Table of change in volume per atom and distance to the site's neighbours for point defects in crystals that contain boron

We ran MACE-MPA-0 calculations in MACE 0.3.16 for 21 point defects in crystals that contain boron. The table shows the resulting change in volume per atom and distance to the site's neighbours.

```
crystal    crystal structure                                                             defect  change in volume (%)  mean distance to neighbours (Å)
GaBO3                   R-3c                                         Ge-doped, cell of 40 atoms                  -0.5                             1.96
ThIr3B2               P6/mmm                                         Pd-doped, cell of 36 atoms                   0.2                             2.29
Al3BAs4                 P3m1                                          C-doped, cell of 32 atoms                  -3.8                             2.00
VB2                   P6/mmm                                                            12.5% W                   1.5                             2.34
YAl3B4O12                R32                                         In-doped, cell of 40 atoms                   4.0                             2.13
Al2GaBP3N               Amm2                                         Si-doped, cell of 32 atoms                   4.7                             2.37
YCo2B2                I4/mmm                                         Pd-doped, cell of 25 atoms                   1.7                             2.14
GaB5As3P3               P3m1                                         Pb-doped, cell of 36 atoms                   2.4                             2.52
YB2                   P6/mmm  C-doped, −1% biaxial strain in the (0001) plane, cell of 24 atoms                  -0.6                             1.85
LaIr3B2               P6/mmm                                                             25% Ba                   0.4                             3.22
CeB6                   Pm-3m                                         La-doped, cell of 28 atoms                   1.2                             3.04
ScTaB4                  Pmmm                                                            12.5% P                   6.0                             1.93
GaB4P2N3                 R3m                                         Zn-doped, cell of 40 atoms                   0.5                             1.95
GaB4P5                    Cm                                         Te-doped, cell of 30 atoms                   3.3                             2.24
AlGa2B2P5                R3m                                         As-doped, cell of 30 atoms                   0.9                             2.41
Fe3Ni20B6              Fm-3m                                         Pt-doped, cell of 29 atoms                   2.0                             2.20
ZrTaB4                P6/mmm                                         Hf-doped, cell of 24 atoms                  -0.6                             2.54
Al2BP3                  P3m1                                         Cd-doped, cell of 24 atoms                   1.8                             2.51
Mg3BN3                P4/mmm                                          P-doped, cell of 56 atoms                   3.0                             2.37
B2PN                     R3m                                          C-doped, cell of 28 atoms                  -4.2                             1.64
YScCo4B4              P4/mmm                                         Zr-doped, cell of 40 atoms                  -2.0                             2.81
```

LaIr3B2 with 25% Ba has the largest distance to the site's neighbours in the table, with 3.22 Å. C-doped B2PN has the smallest distance to the site's neighbours, with 1.64 Å. In this table, change in volume per atom and distance to the site's neighbours show no clear relation.